Here are formation energy, minimum optical phonon frequency and electronic permittivity of 14 crystals of three elements. Every number comes from a PBE calculation in VASP 6.6.1.

| crystal | structure | formation energy (eV/atom) | min. optical phonon at Γ (cm⁻¹) | electronic relative permittivity |
|---|---|---|---|---|
| AlNO4 | I-4 | -1.018 | 176.4 | 2.70 |
| KNaCl2 | R-3m | -1.889 | 104.4 | 2.39 |
| ScTaO4 | I-4m2 | -3.199 | 97.2 | 4.75 |
| NaInO2 | R-3m | -1.647 | -112.6 | 3.94 |
| ScAlN2 | P-4m2 | -1.399 | 269.9 | 5.92 |
| CsLi3O2 | P-3m1 | -1.427 | -46.4 | 2.72 |
| Na3I2Br | P-3m1 | -1.455 | 43.1 | 3.19 |
| LaCuO2 | R-3m | -2.350 | 108.0 | 4.76 |
| HfSiO4 | I-4m2 | -2.930 | 115.8 | 3.86 |
| Li6CdO4 | P4_2/nmc | -1.705 | -71.5 | 3.44 |
| CuScO2 | P3m1 | -2.209 | -106.2 | 6.20 |
| NaYO2 | R-3m | -2.823 | 124.3 | 3.58 |
| Mg3Te2Se | P6_3mc | -0.984 | 23.9 | 5.28 |
| Na3CuBr4 | P-43m | -1.258 | 37.3 | 2.81 |

Minimum optical phonon frequency ranges from -112.6 cm⁻¹ for NaInO2 to 269.9 cm⁻¹ for ScAlN2. Knowing the minimum optical phonon frequency of a crystal here tells you little about its electronic permittivity. Negative entries in the phonon table are imaginary frequencies, printed with a minus sign by convention. They mean the structure is not stable in this form.